Listed here are 18 films with (100) faces together with their minimum direct gap and surface energy, each value having been calculated at the PBE level in the unnamed plane-wave code.

| crystal | crystal structure | film | minimum direct gap (eV) | surface energy (J/m²) |
|---|---|---|---|---|
| Sc3Al2N5(100) | C2/m | 3.5 Å | 0.896 | 2.0 |
| Al2O3(100) | Pbcn | 3.5 Å | 3.051 | 1.4 |
| HfO2(100) | P4_2/nmc | 9.0 Å | 3.254 | 1.4 |
| Si2GeC(100) | Pmn2_1 | 12.4 Å | 0.404 | 1.2 |
| BaZrO3(100) | I4/mcm | 11.9 Å | 3.603 | 1.1 |
| SiO2(100) | rutile | 8.5 Å | 4.590 | 1.0 |
| Zn2CdO3(100) | Cmc2_1 | 15.4 Å | 0.724 | 0.8 |
| ZrO2(100) | P4_2/nmc | 3.6 Å | 3.688 | 0.8 |
| SnSiO4(100) | P-42_1m | 6.8 Å | 2.053 | 0.8 |
| SrZrTiPbO6(100) | I-4 | 5.7 Å | 3.319 | 0.7 |
| GaAlAs2(100) | Pmn2_1 | 10.1 Å | 0.846 | 0.6 |
| Ga3As2P(100) | I-4m2 | 10.0 Å | 1.112 | 0.6 |
| Li2GeO3(100) | Cmc2_1 | 14.5 Å | 3.643 | 0.5 |
| CaH2(100) | Pnma | 11.8 Å | 3.441 | 0.5 |
| Ga2InAs3(100) | Imm2 | 4.1 Å | 1.710 | 0.4 |
| In2SbAs(100) | P-4m2 | 15.9 Å | 0.220 | 0.4 |
| GaIn4Sb5(100) | I-4m2 | 9.3 Å | 0.509 | 0.4 |
| ZnCd4Te5(100) | Imm2 | 6.9 Å | 1.505 | 0.2 |

Within this set, the minimum direct gap does not follow the surface energy in any recognizable way. Splitting the table into the 3 crystals that contain aluminium and the remainder gives mean surface energies of 1.3 J/m² and 0.7 J/m², respectively. At the upper end of the range of surface energies stands Sc3Al2N5(100) with 2.0 J/m², and at the lower end ZnCd4Te5(100) with 0.2 J/m².